The density of states near the Fermi level and work function of films with (100) faces that contain germanium

Here we turn to 7 films with (100) faces that contain germanium, whose density of states near the Fermi level and work function were calculated with LDA. All calculations were made in SIESTA 5.4.2, and the table below sets out the results. A word on the structures: they were relaxed with PBE before the calculations reported here.

```
crystal           crystal structure                    film  DOS within 0.2 eV of the Fermi level (states/eV per atom)  work function (eV)
HfWMoSi2Ge(100)                   –  8 Å, Hf at the surface                                                        0.6                3.08
Pt2SiGe(100)                   Pmma                   5.0 Å                                                        0.2                5.12
PtGe(100)                      Pnma                   8.7 Å                                                        0.4                4.97
CoIrSiGe(100)                  P2_1                   9.3 Å                                                        0.8                4.71
Ta2Pt6Si3Ge(100)                  –  8 Å, Ta at the surface                                                        0.5                4.88
WMoSi2GeSn(100)                   –  8 Å, Sn at the surface                                                        0.6                4.48
VWMoSi2Ge(100)                    –   8 Å, V at the surface                                                        0.8                3.85
```

- It is useful to split the table. The 3 crystals that contain platinum average 0.4 states/eV per atom in density of states near the Fermi level, while the others average 0.7 states/eV per atom.
- As a broad tendency, the crystals with the larger work function are those with the lower density of states near the Fermi level, but the tendency admits exceptions.
- CoIrSiGe(100) is an exception: its work function is larger than that of HfWMoSi2Ge(100) (4.71 eV against 3.08 eV), yet its density of states near the Fermi level is higher, 0.8 states/eV per atom against 0.6 states/eV per atom.